**Mean nearest-neighbour distance and surface energy of films that contain iridium from calculation**

All values of mean nearest-neighbour distance and surface energy in the table refer to 8 films that contain iridium and were computed with UPET 0.3.1 at the PET-OMAD-S level.

```
crystal	crystal structure	film	mean nearest-neighbour distance (Å)	surface energy (J/m²)
IrSn2(110)	fluorite	11.2 Å	2.690	1.0
PtIr(11-20)	R-3m	6.9 Å	2.616	2.6
TiIrSi2(100)	P2_1/m	9.2 Å	2.420	1.2
CuIr(11-20)	WC type	5.3 Å	2.481	2.6
RhIr(110)	Pmmm	4.4 Å	2.580	2.3
Al6Cu3Ir(11-20)	P3m1	6.2 Å	2.457	1.4
NiIrSi2(100)	Pmn2_1	3.5 Å	2.230	2.0
RhIr3(010)	C2/m	5.4 Å	2.551	3.2
```

Within this table, the surface energy and the mean nearest-neighbour distance show no clear relation to each other. Among the crystals in the table, RhIr3(010) has the highest surface energy (3.2 J/m²), whereas IrSn2(110) has the lowest (1.0 J/m²).